**Calculated minimum direct gap and electron affinity of films that contain mercury**

The table below lists the minimum direct gap and electron affinity of 11 films that contain mercury, as calculated with PBE in GPAW.

| crystal | crystal structure | film | minimum direct gap (eV) | electron affinity (eV) |
|---|---|---|---|---|
| CdHgTeS(11-20) | R3m | 4.4 Å | 1.71 | 3.796 |
| HgZnTe2(11-20) | P3m1 | 6.8 Å | 1.47 | 3.881 |
| Zn2Hg3Te4Se(010) | Cm | 9.0 Å | 0.92 | 4.222 |
| ZnHg2SeS2(11-20) | P3m1 | 10.4 Å | 0.80 | 4.747 |
| Hg2PBr(11-20) | R3m | 6.5 Å | 1.84 | 3.907 |
| Zn2CdHgS4(11-20) | P3m1 | 8.0 Å | 1.69 | 4.309 |
| CdHg2S3(11-20) | P3m1 | 8.5 Å | 1.02 | 4.737 |
| Mg2CdHgTe4(010) | Cm | 7.0 Å | 1.66 | 3.744 |
| HgTe(10-10) | P3_121 | 6.8 Å | 0.74 | 4.153 |
| Hg3TeSeS(11-20) | P3m1 | 8.9 Å | 0.72 | 4.583 |
| Na2HgO2(110) | I4/mmm | 9.8 Å | 1.89 | 2.959 |

The two properties tend to move in opposite directions: where the minimum direct gap is larger, the electron affinity is usually smaller. Not every pair fits the tendency. The minimum direct gap of Hg2PBr(11-20) (1.84 eV) is larger than that of Mg2CdHgTe4(010) (1.66 eV), but the electron affinity of Hg2PBr(11-20), 3.907 eV, is larger than the 3.744 eV found for Mg2CdHgTe4(010). The comparison of CdHg2S3(11-20) with HgTe(10-10) gives another exception. Although the minimum direct gap of CdHg2S3(11-20) is larger at 1.02 eV, against 0.74 eV for HgTe(10-10), its electron affinity of 4.737 eV is larger than the 4.153 eV found for HgTe(10-10). Looking at the minimum direct gap column, Na2HgO2(110) stands at the top with 1.89 eV, whereas Hg3TeSeS(11-20), at 0.72 eV, has the smallest minimum direct gap of the table.